# Computed outward shift of the neighbours and defect formation energy in selenium vacancies

Here you find 15 selenium vacancies with their outward shift of the neighbours and defect formation energy, all calculated with PBE+D3(BJ) using VASP.

| crystal | crystal structure | defect | mean outward shift of neighbours (Å) | defect formation energy (eV) |
|---|---|---|---|---|
| WMoSeS3 | P3m1 | Se vacancy, cell of 23 atoms | -0.044 | 2.76 |
| Ta3MoSe8 | Cm | Se vacancy (site 4 of 8), cell of 23 atoms | 0.203 | 2.70 |
| Nb2W2Se3S5 | P3m1 | Se vacancy (site 1 of 3), cell of 35 atoms | 0.151 | 2.42 |
| Ti2Pt3Se10 | P-3m1 | Se vacancy (site 1 of 5), cell of 44 atoms | 0.366 | 2.32 |
| NbW3Se8 | Pmm2 | Se vacancy (site 4 of 4), cell of 23 atoms | -0.113 | 2.72 |
| TiMoSeS3 | P3m1 | Se vacancy, cell of 23 atoms | 0.218 | 1.35 |
| Ga4TeSeS2 | P3m1 | Se vacancy, cell of 31 atoms | -0.193 | 2.86 |
| Nb2SeS3 | P3m1 | Se vacancy, cell of 23 atoms | 0.142 | 2.17 |
| Pt3Se4S2 | P-3m1 | Se vacancy (site 1 of 2), cell of 35 atoms | 0.011 | 1.87 |
| SnSe2 | P6_3mc | Se vacancy (site 1 of 2), −3% biaxial strain in the (0001) plane, cell of 23 atoms | -0.007 | 1.32 |
| InSe | P-6m2 | Se vacancy (site 1 of 2), cell of 31 atoms | -0.281 | 2.33 |
| TiSnSe2S2 | P3m1 | Se vacancy (site 1 of 2), cell of 23 atoms | 0.238 | 2.76 |
| ZrTiSe4 | P2/m | Se vacancy (next to 2 Ti and 1 Zr), +2.4% biaxial strain in the (100) plane, cell of 23 atoms | 0.381 | 2.12 |
| Zr2SeS3 | P-3m1 | Se vacancy, cell of 35 atoms | 0.318 | 3.00 |
| ZrTiSe2S2 | P-3m1 | Se vacancy, cell of 23 atoms | 0.190 | 2.84 |

Of all entries, the Se vacancy in Zr2SeS3 has the highest defect formation energy, at 3.00 eV, and the Se vacancy in SnSe2 the lowest, at 1.32 eV. Sorting the table by outward shift of the neighbours does not bring the defect formation energy values into any recognizable order.

Each defect is neutral, and its energy counts atoms as exchanged with the pure elements.